# Crystals of space group P4/mmm that contain bromine: minimum optical phonon frequency, maximum zone-centre phonon frequency without LO shift and mean nearest-neighbour distance

This brief covers 10 crystals of space group P4/mmm that contain bromine. The minimum optical phonon frequency, maximum zone-centre phonon frequency without LO shift and mean nearest-neighbour distance in the table come from my PET-OMat-S calculations in UPET. Mean atomic masses come from the chemical formulas and are not part of the computed results.

| crystal | min. optical phonon at Γ (cm⁻¹) | max. phonon at Γ, no LO shift (cm⁻¹) | mean nearest-neighbour distance (Å) | mean atomic mass (u) |
|---|---|---|---|---|
| K3BaSe2Br | −29.31 | 125.0 | 3.2887 | 70.35 |
| K2SnPbBr6 | −52.29 | 152.9 | 3.1821 | 88.35 |
| Na2IBr | 41.52 | 152.1 | 3.1498 | 63.20 |
| Cs2GePbBr6 | −124.01 | 146.5 | 3.0882 | 102.51 |
| Li2IBr | −90.99 | 241.6 | 2.8777 | 55.17 |
| K2PtBr4 | 39.63 | 221.0 | 2.7563 | 84.70 |
| MgCuSbBr | −51.89 | 206.9 | 2.6741 | 72.38 |
| MgCuAsBr | 24.25 | 254.0 | 2.6227 | 60.67 |
| MgCuPBr | 50.80 | 292.9 | 2.5878 | 49.68 |
| Ti2SnBrN3 | 60.02 | 496.6 | 2.2367 | 48.05 |

The highest maximum zone-centre phonon frequency without LO shift in the table belongs to Ti2SnBrN3, at 496.6 cm⁻¹, and the lowest to K3BaSe2Br, at 125.0 cm⁻¹. On the whole, a larger mean nearest-neighbour distance mostly comes with a lower maximum zone-centre phonon frequency without LO shift here.

I note an exception in K2SnPbBr6 and Cs2GePbBr6. The mean nearest-neighbour distance is 3.1821 Å for K2SnPbBr6 and 3.0882 Å for Cs2GePbBr6, and the maximum zone-centre phonon frequency without LO shift is 152.9 cm⁻¹ and 146.5 cm⁻¹, so the maximum zone-centre phonon frequency without LO shift of K2SnPbBr6 is higher. Down the group, the maximum zone-centre phonon frequency without LO shift drops step by step: MgCuPBr 292.9 cm⁻¹, MgCuAsBr 254.0 cm⁻¹, MgCuSbBr 206.9 cm⁻¹.

In the phonon table, a negative frequency marks an imaginary mode. Where one appears, the structure is not stable in this form.